## Computed formation energy and lattice parameter a of crystals of space group Fdd2 that contain arsenic

The formation energy and lattice parameter a given here for 7 crystals of space group Fdd2 that contain arsenic came from PBE+U calculations run in VASP.

| crystal | formation energy (eV/atom) | a (Å) |
|---|---|---|
| Sr2GdSb2As2 | -0.86 | 15.605 |
| Eu3Sb2As2 | -0.87 | 15.128 |
| SrEu2As4 | -0.97 | 14.803 |
| SrV2As2O10 | -2.30 | 12.143 |
| CaV2As2O10 | -2.29 | 11.920 |
| V2CdAs2O10 | -1.97 | 11.723 |
| V2MnAs2O10 | -2.03 | 11.606 |

Where the lattice parameter a was larger, the formation energy was mostly higher too. SrV2As2O10 and V2CdAs2O10 did not fit this. The lattice parameter a of SrV2As2O10 was larger (12.143 Å against 11.723 Å), but its formation energy, -2.30 eV/atom, was lower than the -1.97 eV/atom of V2CdAs2O10. The mean formation energy was -2.15 eV/atom for the 4 crystals that contain vanadium and -0.90 eV/atom for the rest. The highest formation energy in the table belonged to Sr2GdSb2As2 (-0.86 eV/atom), the lowest to SrV2As2O10 (-2.30 eV/atom).